Data for crystals of space group P-3m1: calculated density, volume per atom and band gap

We calculated the density, volume per atom and band gap of 12 crystals of space group P-3m1 with PBE+D3. The calculations were run in CP2K, and the results are collected in the table below. The mean atomic mass is not a result of the calculations. It follows directly from the chemical formula.

| crystal | density (g/cm³) | mean atomic mass (u) | volume per atom (Å³) | band gap (eV) |
|---|---|---|---|---|
| MgB2C2 | 3.15 | 14.0 | 7.4 | 2.12 |
| Ca2Li2Mg2O5 | 3.14 | 20.2 | 10.7 | 4.19 |
| MgAl2C2 | 3.00 | 20.5 | 11.3 | 1.76 |
| LuGa2InO6 | 7.21 | 52.5 | 12.1 | 1.58 |
| Ca2NF | 2.96 | 28.3 | 15.9 | 1.66 |
| Ca2HN | 2.44 | 23.8 | 16.2 | 1.65 |
| Cd5PbSe6 | 7.16 | 103.6 | 24.0 | 0.00 |
| GaInS2 | 4.23 | 62.2 | 24.4 | 0.91 |
| GeSnSe4 | 5.70 | 84.5 | 24.6 | 0.00 |
| Bi2Se | 8.77 | 165.6 | 31.4 | 0.00 |
| Bi3Te2S | 7.83 | 152.4 | 32.3 | 0.00 |
| BiTe | 8.02 | 168.3 | 34.8 | 0.00 |

The volume per atom ranges from 7.4 Å³ for MgB2C2 to 34.8 Å³ for BiTe. The mean atomic mass and the volume per atom tend to go together here. Where the mean atomic mass is higher, the volume per atom is mostly larger as well. LuGa2InO6 and Ca2HN show an exception. The mean atomic mass is higher for LuGa2InO6 (52.5 u, against 23.8 u for Ca2HN), yet the volume per atom of LuGa2InO6 is smaller: 12.1 Å³ against 16.2 Å³. Of the crystals listed, 3 contain bismuth. Their mean volume per atom is 32.8 Å³, while that of the others is 16.3 Å³.